Computed data for crystals of space group P4mm: volume per atom and density

The table lists the calculated volume per atom and density of 6 crystals of space group P4mm, obtained with r2SCAN in VASP 6.6.1. The mean atomic mass follows from the formula and is not a calculated result.

| crystal | volume per atom (Å³) | mean atomic mass (u) | density (g/cm³) |
|---|---|---|---|
| SrCaCl3 | 32.1 | 46.81 | 2.424 |
| SnSe | 27.3 | 98.84 | 6.018 |
| VPbF3 | 19.4 | 63.03 | 5.409 |
| Al3Cu | 14.7 | 36.12 | 4.079 |
| GdN | 13.8 | 85.63 | 10.336 |
| GdO | 13.4 | 86.62 | 10.714 |

In general, the volume per atom is smaller for crystals whose density is higher. Against this tendency, SnSe has a higher density than Al3Cu (6.018 g/cm³ and 4.079 g/cm³) and still a larger volume per atom (27.3 Å³ and 14.7 Å³). With a mean atomic mass of 98.84 u against 36.12 u for Al3Cu, SnSe has the higher density even though its volume per atom is larger. In the table, the largest volume per atom belongs to SrCaCl3 (32.1 Å³) and the smallest volume per atom to GdO (13.4 Å³).